Calculated density and band gap of crystals of space group Imma

We calculated the density and band gap of 11 crystals of space group Imma with LDA in VASP 6.6.1. The table collects the results.

| crystal | density (g/cm³) | band gap (eV) |
|---|---|---|
| LaFeO3 | 7.5 | 0.000 |
| CdPtPb | 13.8 | 0.000 |
| ZrSnS4 | 4.2 | 0.230 |
| BaPbO3 | 8.4 | 0.324 |
| RbVCrO6 | 4.2 | 0.680 |
| MgSn2O4 | 5.8 | 0.739 |
| MgGe2O4 | 4.9 | 1.079 |
| MgSi2O4 | 3.3 | 1.260 |
| ScZnAlO4 | 4.6 | 3.515 |
| NaAlH2CO5 | 2.6 | 5.119 |
| LiAlH2CO5 | 2.4 | 5.140 |

For MgSi2O4 1.260 eV, MgGe2O4 1.079 eV, MgSn2O4 0.739 eV, where only one element changes down a group, each step decreases the band gap. A higher density mostly goes with a smaller band gap. Compared with ZrSnS4, MgSn2O4 has the higher density (5.8 g/cm³ against 4.2 g/cm³), yet its band gap is larger, at 0.739 eV against 0.230 eV. Likewise, MgGe2O4 has a higher density than RbVCrO6 (4.9 g/cm³ vs. 4.2 g/cm³) but a larger band gap (1.079 eV vs. 0.680 eV). For the 3 crystals that contain aluminium, the mean band gap is 4.591 eV, compared with 0.539 eV for the rest.

With LDA, volumes usually come out slightly too small and densities slightly too high.